We calculated electron affinity, minimum direct gap and ionisation energy for 13 films that contain scandium. All values come from HSE06 calculations carried out in VASP 6.6.1. The calculations start from structures that had previously been relaxed with PBE.

<table>
<tr><th>crystal</th><th>crystal structure</th><th>film</th><th>electron affinity (eV)</th><th>minimum direct gap (eV)</th><th>ionisation energy (eV)</th></tr>
<tr><td>La2YSc2InN6(010)</td><td>–</td><td>7 Å, La at the surface</td><td>1.49</td><td>1.08</td><td>2.562</td></tr>
<tr><td>ScAlGaN3(010)</td><td>Imm2</td><td>6.6 Å</td><td>2.05</td><td>3.04</td><td>5.095</td></tr>
<tr><td>YSc2N3(010)</td><td>Immm</td><td>4.7 Å</td><td>2.06</td><td>1.60</td><td>3.662</td></tr>
<tr><td>Y3Sc2InN6(010)</td><td>–</td><td>7 Å, Y at the surface</td><td>2.08</td><td>1.86</td><td>3.941</td></tr>
<tr><td>ScAlN2(11-20)</td><td>–</td><td>9 Å, Al at the surface</td><td>2.24</td><td>2.51</td><td>4.424</td></tr>
<tr><td>YScInN3(110)</td><td>–</td><td>10 Å, Y at the surface</td><td>2.69</td><td>1.61</td><td>4.303</td></tr>
<tr><td>Sc2AlN3(10-10)</td><td>–</td><td>8 Å, Sc at the surface</td><td>2.79</td><td>1.66</td><td>4.399</td></tr>
<tr><td>Sc2GaN3(10-10)</td><td>P-3m1</td><td>10.9 Å</td><td>2.94</td><td>2.13</td><td>4.901</td></tr>
<tr><td>ScCuS2(11-20)</td><td>P3m1</td><td>3.8 Å</td><td>3.27</td><td>2.81</td><td>6.046</td></tr>
<tr><td>Sc2InN3(10-10)</td><td>P-3m1</td><td>11.3 Å</td><td>3.29</td><td>0.94</td><td>4.144</td></tr>
<tr><td>ScAuSn(110)</td><td>half-Heusler</td><td>4.6 Å</td><td>3.44</td><td>0.85</td><td>4.202</td></tr>
<tr><td>ScInN2(11-20)</td><td>R-3m</td><td>9.9 Å</td><td>3.52</td><td>1.30</td><td>4.825</td></tr>
<tr><td>KScBr4(010)</td><td>Cmmm</td><td>21.2 Å</td><td>3.83</td><td>3.76</td><td>7.587</td></tr>
</table>

Crystals with a higher ionisation energy tend to have a larger minimum direct gap as well, though not in every case. A departure from this pattern is seen for ScInN2(11-20) and Y3Sc2InN6(010). Their ionisation energies are 4.825 eV and 3.941 eV, so ScInN2(11-20) has the higher ionisation energy, but the minimum direct gaps are 1.30 eV and 1.86 eV, so the minimum direct gap of ScInN2(11-20) is smaller.

Of all the entries, KScBr4(010) reaches the largest minimum direct gap and ScAuSn(110) the smallest, with 3.76 eV and 0.85 eV respectively. Averaged over the 5 crystals that contain indium, the minimum direct gap is 1.36 eV, while the remaining crystals average 2.29 eV.